Table of point defects in crystals that contain caesium with computed maximum gap near the Fermi level and distance to the site's neighbours

Here we have 7 point defects in crystals that contain caesium. Their maximum gap near the Fermi level and distance to the site's neighbours were computed with PBEsol, using GPAW.

| crystal | crystal structure | defect | max. gap near the Fermi level (eV) | mean distance to neighbours (Å) |
|---|---|---|---|---|
| Cs2BrCl | P4/mmm | 25% S, +1.2% biaxial strain in the (001) plane | 3.664 | 3.885 |
| CsI | rock salt | Se-doped, cell of 32 atoms | 3.224 | 3.728 |
| CsKHCl | P4mm | Br-doped, cell of 32 atoms | 2.866 | 3.309 |
| CsH | rock salt | Rb-doped, cell of 54 atoms | 2.057 | 3.030 |
| CsICl2 | R-3m | S-doped, cell of 32 atoms | 1.611 | 2.290 |
| Cs2TiF6 | P-3m1 | 8.33% O | 2.775 | 1.908 |
| Cs2PtH6 | Fm-3m | Cr-doped, cell of 36 atoms | 2.121 | 1.697 |

As a rule, crystals with a larger maximum gap near the Fermi level here also have a larger distance to the site's neighbours, though not every pair follows it. The tendency does not hold for Cs2TiF6 with 8.33% O compared with Rb-doped CsH. Although the maximum gap near the Fermi level of Cs2TiF6 with 8.33% O is larger, at 2.775 eV against 2.057 eV, its distance to the site's neighbours of 1.908 Å is smaller than the 3.030 Å of Rb-doped CsH. The largest maximum gap near the Fermi level in the table belongs to Cs2BrCl with 25% S (3.664 eV), the smallest to S-doped CsICl2 (1.611 eV).